The table lists the degree of spin polarisation near the Fermi level and density of states near the Fermi level of 7 crystals that contain iron, all calculated with PBEsol in VASP 6.6.1.

```
crystal            degree of spin polarisation (%)  DOS within 0.2 eV of the Fermi level (states/eV per atom)
Mn2Fe3Ni (P4/mmm)                             2.78                                                        1.5
Fe3NiPt (P4mm)                               41.72                                                        0.9
FeNi (C2)                                    57.12                                                        0.9
Fe2Ni5Pt (Pmmm)                              58.16                                                        0.8
ZrFeF6 (Fm-3m)                              100.00                                                        0.8
TlFeNiS2 (I-4m2)                             42.80                                                        0.6
LaFeO3 (R-3c)                                63.31                                                        0.5
```

The degree of spin polarisation near the Fermi level and the density of states near the Fermi level tend to move in opposite directions: crystals with a higher degree of spin polarisation near the Fermi level mostly show a lower density of states near the Fermi level. The tendency does not hold for Fe2Ni5Pt and TlFeNiS2. Of the two, Fe2Ni5Pt has the higher degree of spin polarisation near the Fermi level (58.16 % against 42.80 %), while its density of states near the Fermi level is higher: 0.8 states/eV per atom against 0.6 states/eV per atom.